None of the values below were measured. The band gaps of these 18 crystals of space group I-4m2 were calculated with r2SCAN+D3(BJ) in VASP. Structural relaxation was done beforehand, with PBEsol. The mean atomic mass is not a result of the calculations. It follows directly from the chemical formula.

```
crystal     band gap (eV)  mean atomic mass (u)
Mg4PNCl2             2.25                  26.6
Mg4AsNCl2            1.86                  32.1
Al2GaP3              1.90                  36.1
Mg4SbNCl2            1.11                  38.0
Al2Ga2InP5           1.65                  46.3
MgCu2SeS2            0.00                  49.1
Zn5SeS4              2.51                  53.4
Al3Sb2P              1.19                  59.2
BaGaCuP2             0.00                  66.5
Al3Sb2As             1.33                  66.6
InSi                 0.00                  71.5
AlCuAg2              0.00                  76.6
Ga4InAs5             0.66                  76.8
Ga3SbAs2             0.47                  80.1
AlIn2Sb2N            0.00                  85.7
CuAg2Sn              0.00                  99.5
In5SbAs4             0.00                  99.6
SnSb2Te4             0.00                 124.7
```

Along Mg4PNCl2 2.25 eV, Mg4AsNCl2 1.86 eV, Mg4SbNCl2 1.11 eV, with a single element moving down its group, the band gap goes down without a break. Where the band gap is larger, the mean atomic mass is mostly lower.

Ga4InAs5 and MgCu2SeS2 go against this tendency. Ga4InAs5 has the larger band gap (0.66 eV against 0.00 eV), yet its mean atomic mass is higher than that of MgCu2SeS2: 76.8 u compared with 49.1 u. Likewise, the band gap of Ga3SbAs2 is larger than that of BaGaCuP2, 0.47 eV compared with 0.00 eV, and still its mean atomic mass is higher: 80.1 u for Ga3SbAs2, 66.5 u for BaGaCuP2.